**Crystals that contain nickel: elastic constant C33 and maximum atomic spin moment**

The table holds calculated elastic constant C33 and maximum atomic spin moment for 15 crystals that contain nickel. All runs used PBEsol in VASP.

```
crystal,C33 (GPa),max. spin moment of an atom (μB)
NiSb2O6 (P-31m),171.6,1.6
NiAg (P4/mmm),185.4,0.3
MnAl2Ni3 (P4/mmm),202.3,3.4
Mn2FeNi (P4/mmm),227.3,2.8
Al3CoNiRh (P4mm),257.5,0.4
Co2NiAg (P4/mmm),258.8,1.7
NiPd (P6/mmm),287.4,0.8
MnCoNi6 (P4/mmm),301.6,3.2
MgNi3O4 (Pm-3m),306.9,1.3
CoNiPt (I4mm),308.3,1.8
NiPd (WC type),323.4,0.8
Co3Ni (P4/mmm),326.9,1.6
NiRuGe (P4/nmm),341.2,0.5
Co2NiPt (P4/mmm),351.4,1.8
FeNiPt (P3m1),395.3,2.8
```

FeNiPt has the highest elastic constant C33 here (395.3 GPa), while NiSb2O6 has the lowest (171.6 GPa). There is no evident trend connecting the elastic constant C33 with the maximum atomic spin moment in these data. Averaged over the 3 crystals that contain platinum, the elastic constant C33 is 351.7 GPa, against 265.9 GPa for the rest.